## Computed ionisation energy, band gap and electron affinity for films with (11-20) faces

Below are ionisation energy, band gap and electron affinity for 10 films with (11-20) faces. All numbers come from our own WC calculations in SIESTA 5.4.2. We take structures that were relaxed beforehand with PBE, not with the method of these calculations.

| crystal | crystal structure | film | ionisation energy (eV) | band gap (eV) | electron affinity (eV) |
|---|---|---|---|---|---|
| BaPbSeS(11-20) | R3m | 6.8 Å | 3.75 | 1.18 | 2.567 |
| SiGe3Sn2(11-20) | P3m1 | 8.5 Å, H-capped | 4.49 | 0.84 | 3.643 |
| GaAlAs2(11-20) | R3m | 8.1 Å | 5.11 | 1.12 | 3.990 |
| In2SbP(11-20) | P3m1 | 4.4 Å | 5.17 | 1.67 | 3.498 |
| Al2In3As2P3(11-20) | R3m | 6.2 Å | 5.21 | 0.58 | 4.635 |
| CsK3Cl4(11-20) | R-3m | 9.2 Å | 5.45 | 4.69 | 0.758 |
| AlInCdO4(11-20) | R3m | 6.7 Å | 6.08 | 1.19 | 4.885 |
| Na2TaNbO6(11-20) | R-3 | 11.1 Å | 6.20 | 2.64 | 3.552 |
| YAlO3(11-20) | R-3c | 10.6 Å | 6.43 | 4.01 | 2.421 |
| BN(11-20) | wurtzite | 11.5 Å | 6.76 | 3.96 | 2.796 |

We see a general tendency for a larger band gap to go with a higher ionisation energy. Not every pair follows the pattern. For BaPbSeS(11-20) and Al2In3As2P3(11-20), the band gaps are 1.18 eV and 0.58 eV, so BaPbSeS(11-20) has the larger band gap, yet the ionisation energies are 3.75 eV and 5.21 eV, and the ionisation energy of BaPbSeS(11-20) is the lower one. A close match in band gap (1.18 eV for BaPbSeS(11-20), 1.19 eV for AlInCdO4(11-20)) goes with a clear difference in ionisation energy (3.75 eV against 6.08 eV). Mean ionisation energy: 6.24 eV for the 3 crystals that contain oxygen, 5.13 eV for all others. Among these crystals, BN(11-20) shows the highest ionisation energy (6.76 eV), while BaPbSeS(11-20) shows the lowest (3.75 eV).